Using CP2K 2026.2, we computed the volume per atom and density of 13 crystals that contain nitrogen at the PBE+D4 level. The results are listed in the table. The mean atomic mass is determined by the composition and is therefore not an outcome of the calculations.

```
crystal              volume per atom (Å³)  mean atomic mass (u)  density (g/cm³)
Ba6Bi2PN (P-6m2)                   38.368                   129              5.6
Ba3BiN (P6_3/mmc)                  34.866                   127              6.0
BaCa2BiN (P4/mmm)                  27.739                    88              5.3
Ca3BiN (Pm-3m)                     23.510                    69              4.8
Sr2NCl (R-3m)                      23.043                    56              4.0
Al2In2SbAs2N (Pmm2)                22.915                    71              5.2
In2PN (P-4m2)                      20.457                    69              5.6
Au4N3F3 (C2)                       14.676                    89             10.0
Cu2NCl (C2)                        14.598                    44              5.0
GaB2SbN2 (Cm)                      14.322                    40              4.7
NaNO2 (Imm2)                       13.567                    17              2.1
AlBN2 (Amm2)                       11.124                    16              2.5
MgSiN2 (R-3m)                       8.472                    20              3.9
```

Among the crystals considered, Ba6Bi2PN has the largest volume per atom (38.368 Å³), whereas MgSiN2 has the smallest volume per atom (8.472 Å³). A higher mean atomic mass is, for most of the crystals, accompanied by a larger volume per atom. This trend is not without exceptions. Au4N3F3 has a higher mean atomic mass than Ca3BiN (89 u against 69 u), yet its volume per atom is smaller (14.676 Å³ against 23.510 Å³).